# The elastic constant C13, transverse speed of sound and elastic constant C44 of crystals of three elements

Below you will find 15 crystals of three elements, each with its elastic constant C13, transverse speed of sound and elastic constant C44. These numbers were calculated, not measured: the method is LDA, and the program is CP2K.

| crystal | structure | C13 (GPa) | transverse speed of sound (km/s) | C44 (GPa) |
|---|---|---|---|---|
| KTlBr2 | P-3m1 | 18.8 | 1.2 | 16 |
| GaInBi2 | P-4m2 | 34.0 | 1.6 | 25 |
| HgZnTe2 | P3m1 | 31.8 | 1.6 | 16 |
| CdPbSe2 | R-3m | 52.0 | 1.9 | 35 |
| GaInSb2 | P-4m2 | 38.1 | 2.2 | 34 |
| Ge2SnTe3 | P3m1 | 26.2 | 2.2 | 40 |
| GaIn2As3 | P3m1 | 35.4 | 2.4 | 28 |
| AlGa2Sb3 | P3m1 | 27.9 | 2.5 | 30 |
| ZnPbP2 | I-42d | 53.1 | 2.5 | 52 |
| KSbO3 | R-3 | 34.7 | 2.8 | 27 |
| Si5Ge3Sn2 | R3m | 47.5 | 2.9 | 34 |
| AlInS3 | P6_3/mmc | 50.7 | 3.0 | 46 |
| Si3Ge2Sn | P3m1 | 33.5 | 3.5 | 48 |
| Ga2PN | P-4m2 | 97.1 | 3.7 | 87 |
| MgSnO3 | R-3 | 82.8 | 3.9 | 77 |

The transverse speed of sound runs from 1.2 km/s for KTlBr2 up to 3.9 km/s for MgSnO3. There is a tendency here: a higher transverse speed of sound usually goes along with a higher elastic constant C44. KSbO3 and CdPbSe2 go against this. With 2.8 km/s, KSbO3 has the higher transverse speed of sound (for CdPbSe2 it is 1.9 km/s), but the elastic constant C44 of KSbO3, 27 GPa, is lower than that of CdPbSe2, 35 GPa. On average, the transverse speed of sound is 3.1 km/s for the 4 crystals that contain tin and 2.3 km/s for the remaining ones.